**Crystals that contain selenium: minimum direct gaps**

For 8 crystals that contain selenium, the minimum direct gaps were calculated with PBE+D3(BJ) in GPAW 26.7.0. The values are given below. Geometries: relaxed earlier with r2SCAN+D3(BJ). Values of mean atomic mass follow directly from the chemical formula.

```
crystal	minimum direct gap (eV)	mean atomic mass (u)
BiSbTe2Se (P2/m)	0.17	132.98
Sb4Te3Se3 (Pm)	0.32	110.68
Bi2Sb4Te8Se (Cm)	0.32	133.65
Ga4In4Se7S (Pm)	0.54	82.69
Ga4In4Se7S (P3m1)	0.54	82.69
Ga3In3TeSe5 (Cm)	0.57	89.67
Bi2Te2Se (R3m)	0.61	150.43
SnSe2 (P6_3mc)	0.79	92.22
```

Minimum direct gap: maximum for SnSe2 (0.79 eV), minimum for BiSbTe2Se (0.17 eV). No tendency linking the minimum direct gap to the mean atomic mass can be made out from these values.